The values in the table come from PBEsol calculations in the unnamed plane-wave code and give the maximum zone-centre phonon frequency without LO shift, minimum optical phonon frequency and mean nearest-neighbour distance of 14 crystals of space group I4/mmm.

```
crystal    max. phonon at Γ, no LO shift (cm⁻¹)  min. optical phonon at Γ (cm⁻¹)  mean nearest-neighbour distance (Å)
In2Sn3O6                                 582.06                             −161                                2.146
ZnPb2H6                                 1309.02                             −102                                2.033
VPb2O4                                   524.59                              −45                                2.109
Au5BrCl4                                 274.12                              −45                                2.433
YSc2InAs4                                236.67                              −30                                2.791
Fe2CoPt5                                 236.77                               51                                2.692
K2Na3F5                                  357.92                               62                                2.324
SrCu2S2                                  306.88                               80                                2.511
Nb2W3                                    256.24                              105                                2.753
TaPt2                                    178.23                              112                                2.733
YRu2P2                                   433.49                              115                                2.478
WMo8                                     259.80                              126                                2.711
V8Cr                                     266.25                              161                                2.525
HfTi2C3                                  676.63                              180                                2.136
```

In most cases, a crystal with a higher maximum zone-centre phonon frequency without LO shift has a smaller mean nearest-neighbour distance. Compared with VPb2O4, In2Sn3O6 has a higher maximum zone-centre phonon frequency without LO shift, 582.06 cm⁻¹ against 524.59 cm⁻¹, but a mean nearest-neighbour distance that is larger, 2.146 Å against 2.109 Å. The mean nearest-neighbour distance is largest for YSc2InAs4, at 2.791 Å, and smallest for ZnPb2H6, at 2.033 Å. Whenever the table shows a negative phonon frequency, the value corresponds to an imaginary frequency and signals that this form of the structure is not stable.